A table of minimum direct gaps for crystals that contain indium

Calculations with r2SCAN+SOC in the unnamed plane-wave code provide the minimum direct gaps of the 11 crystals that contain indium gathered in the table below. Before these calculations were made, the structures had been relaxed with a different method, r2SCAN. The mean atomic mass is listed alongside the calculated values, although it follows simply from the composition given by the formula. Calculations of this kind do not show whether all of these crystals can actually be made, and some of them exist only on paper.

```
crystal	structure	mean atomic mass (u)	minimum direct gap (eV)
Ga3In2As5	I-4m2	81.34	0.30
Ga3In2As2P3	R3m	68.16	0.48
Ga3In2N5	I-4m2	50.88	0.86
InP	wurtzite	72.90	1.07
LaInSe3	Pnma	98.13	1.19
Al3In2As2P3	R3m	55.34	1.44
Ga3In2P5	I-4m2	59.37	1.47
Y3Sc2InN6	P3m1	46.29	1.49
ScAlIn2N4	Cm	44.70	1.73
AlIn2N3	C2/m	49.77	1.75
Sc2GaIn2N5	Cm	45.93	2.40
```

The mean atomic mass broadly moves against the minimum direct gap, so that crystals whose minimum direct gap is larger tend to have a mean atomic mass that is lower. Compare LaInSe3 and Ga3In2As2P3. Although the minimum direct gap of LaInSe3 is larger (1.19 eV against 0.48 eV), its mean atomic mass (98.13 u) is higher than the 68.16 u of Ga3In2As2P3. The series Ga3In2N5 0.86 eV, Ga3In2P5 1.47 eV, Ga3In2As5 0.30 eV differs only in one element, taken from successively lower rows of the same group, yet the minimum direct gap follows no steady course.